Here are 15 point defects in crystals that contain tellurium, each with its defect formation energy, maximum gap near the Fermi level and maximum shift of a host atom as calculated using PBEsol in VASP.

```json
[
  {"crystal": "Ca4Te3Se", "crystal structure": "Pm-3m", "defect": "Ca vacancy (next to 6 Te), cell of 31 atoms", "defect formation energy (eV)": 5.4, "max. gap near the Fermi level (eV)": 1.54, "max. shift of a host atom (Å)": 0.038},
  {"crystal": "TeO2", "crystal structure": "P4_32_12", "defect": "Cu interstitial, cell of 25 atoms", "defect formation energy (eV)": 2.8, "max. gap near the Fermi level (eV)": 1.52, "max. shift of a host atom (Å)": 0.260},
  {"crystal": "BiSb3Te3Se3", "crystal structure": "–", "defect": "Se-on-Te antisite (site 3 of 3), sheet, cell of 20 atoms", "defect formation energy (eV)": -0.2, "max. gap near the Fermi level (eV)": 0.45, "max. shift of a host atom (Å)": 0.039},
  {"crystal": "Y2TeO6", "crystal structure": "R-3", "defect": "Y vacancy, cell of 35 atoms", "defect formation energy (eV)": 13.8, "max. gap near the Fermi level (eV)": 2.52, "max. shift of a host atom (Å)": 0.440},
  {"crystal": "ScBiTe2Se", "crystal structure": "–", "defect": "Se-on-Te antisite (next to 2 Bi and 1 Sc), sheet, cell of 20 atoms", "defect formation energy (eV)": -0.4, "max. gap near the Fermi level (eV)": 0.70, "max. shift of a host atom (Å)": 0.087},
  {"crystal": "Al2TeSe", "crystal structure": "–", "defect": "Se vacancy, sheet, cell of 35 atoms", "defect formation energy (eV)": 3.6, "max. gap near the Fermi level (eV)": 0.91, "max. shift of a host atom (Å)": 0.330},
  {"crystal": "CaMg5Te6", "crystal structure": "Cm", "defect": "Mg vacancy (site 3 of 5), cell of 23 atoms", "defect formation energy (eV)": 3.2, "max. gap near the Fermi level (eV)": 0.97, "max. shift of a host atom (Å)": 0.974},
  {"crystal": "Zn4Cd2Te3Se3", "crystal structure": "P3m1", "defect": "Zn vacancy (site 2 of 4), cell of 35 atoms", "defect formation energy (eV)": 2.3, "max. gap near the Fermi level (eV)": 0.35, "max. shift of a host atom (Å)": 0.287},
  {"crystal": "Zn2TeS", "crystal structure": "R3m", "defect": "S-on-Te antisite, cell of 28 atoms", "defect formation energy (eV)": -1.0, "max. gap near the Fermi level (eV)": 0.49, "max. shift of a host atom (Å)": 0.227},
  {"crystal": "BiSb3Te6", "crystal structure": "–", "defect": "Sb vacancy (site 3 of 3), sheet, cell of 19 atoms", "defect formation energy (eV)": 1.8, "max. gap near the Fermi level (eV)": 0.69, "max. shift of a host atom (Å)": 1.907},
  {"crystal": "MgZn2Te3", "crystal structure": "P-4m2", "defect": "Zn vacancy (site 1 of 2), cell of 23 atoms", "defect formation energy (eV)": 2.5, "max. gap near the Fermi level (eV)": 1.34, "max. shift of a host atom (Å)": 0.259},
  {"crystal": "Zn2TeSe", "crystal structure": "P3m1", "defect": "Te vacancy, cell of 35 atoms", "defect formation energy (eV)": 2.6, "max. gap near the Fermi level (eV)": 0.80, "max. shift of a host atom (Å)": 0.745},
  {"crystal": "Sb2TeSe2", "crystal structure": "–", "defect": "Se vacancy, sheet, cell of 34 atoms", "defect formation energy (eV)": 1.4, "max. gap near the Fermi level (eV)": 0.41, "max. shift of a host atom (Å)": 0.096},
  {"crystal": "Mg2ZnCdTe4", "crystal structure": "Pm", "defect": "Te-on-Mg antisite (site 1 of 2), cell of 32 atoms", "defect formation energy (eV)": 3.1, "max. gap near the Fermi level (eV)": 0.58, "max. shift of a host atom (Å)": 0.352},
  {"crystal": "WTeSe", "crystal structure": "–", "defect": "W-on-Te antisite, sheet, cell of 36 atoms", "defect formation energy (eV)": 5.3, "max. gap near the Fermi level (eV)": 0.77, "max. shift of a host atom (Å)": 0.176}
]
```

Where the defect formation energy is higher, the maximum gap near the Fermi level is usually larger as well. The comparison of the Zn vacancy in Zn4Cd2Te3Se3 with the Se-on-Te antisite in ScBiTe2Se goes against the trend. With 2.3 eV to -0.4 eV, the Zn vacancy in Zn4Cd2Te3Se3 has the higher defect formation energy, but with 0.35 eV to 0.70 eV, its maximum gap near the Fermi level is the smaller of the two.

Averaged over the 3 crystals that contain antimony, the maximum gap near the Fermi level is 0.52 eV. For the others, it is 1.04 eV. For maximum gap near the Fermi level, the Y vacancy in Y2TeO6 sits at the upper end of the table with 2.52 eV and the Zn vacancy in Zn4Cd2Te3Se3 at the lower end with 0.35 eV. These energies are for neutral defects, with atoms exchanged against the pure elements.